**Computed values: band gaps of crystals of space group Pm**

PySCF 2.15.1 was used with HSE06 to calculate the band gaps of 8 crystals of space group Pm. The table gives the results. The geometries were not relaxed in these runs. They had been relaxed with PBE before. Mean atomic mass depends only on the formula. It is not a result of the calculations.

```
crystal       mean atomic mass (u)  band gap (eV)
GaAl3N4                       25.8            4.7
ScAl2GaN4                     28.1            4.2
Al3InAs2P2                    50.9            1.7
ScAlGaBP4                     34.5            1.4
AlGaIn2As2P2                  67.3            1.1
SnPbTeS                      121.4            0.8
Si2GeSn                       61.9            0.6
Sn2TeS                        99.3            0.6
```

The mean atomic mass tends to fall as the band gap rises. It is mostly lower where the band gap is larger. Check SnPbTeS and Si2GeSn for yourself. SnPbTeS has the larger band gap (0.8 eV, against 0.6 eV for Si2GeSn), yet its mean atomic mass (121.4 u) is higher than that of Si2GeSn (61.9 u). The crystals that contain tin number 3. They have a mean band gap of 0.7 eV. For the rest it is 2.6 eV.